We calculated the density and mean nearest-neighbour distance of 15 crystals of three elements. The calculations used PET-OMAD-S and were run in UPET 0.3.1. Unlike the other columns, the mean atomic mass was not calculated. It is taken from the formula.

| crystal | structure | density (g/cm³) | mean atomic mass (u) | mean nearest-neighbour distance (Å) |
|---|---|---|---|---|
| Hf5SiN8 | R-3m | 10.044 | 73.8 | 2.0310 |
| Rb4I3F | Pm-3m | 3.479 | 92.7 | 3.5368 |
| KRh2P2 | I4/mmm | 5.250 | 61.4 | 2.5288 |
| ZrTaSi2 | Pmc2_1 | 8.503 | 82.1 | 2.5406 |
| TaWGe2 | R-3m | 12.449 | 127.5 | 2.5601 |
| ZrSiO4 | Pmma | 2.204 | 30.6 | 1.7257 |
| K2PdC2 | P-3m1 | 2.960 | 41.7 | 2.0955 |
| Ga3AlAs4 | Pmm2 | 4.883 | 67.0 | 2.4531 |
| NbMoN2 | P-3m1 | 8.829 | 54.2 | 2.1802 |
| TiSiGe | P2/c | 5.620 | 49.5 | 2.5350 |
| SrCaF4 | R-3m | 3.868 | 33.9 | 2.3749 |
| CdPb3F8 | Pm-3m | 7.673 | 73.8 | 2.4234 |
| Ti2CdN2 | P4mm | 4.973 | 47.2 | 2.0393 |
| Cd2SeS | C2 | 5.286 | 84.0 | 2.5533 |
| TiTaC2 | C2/m | 10.063 | 63.2 | 2.1562 |

Of all crystals in the table, Rb4I3F has the largest mean nearest-neighbour distance and ZrSiO4 the smallest. Crystals with a higher mean atomic mass mostly have a larger mean nearest-neighbour distance as well. Hf5SiN8 and TiSiGe break the tendency. With 73.8 u, Hf5SiN8 has a higher mean atomic mass than TiSiGe, which has 49.5 u. Yet the mean nearest-neighbour distance of Hf5SiN8, 2.0310 Å, is smaller than that of TiSiGe, 2.5350 Å.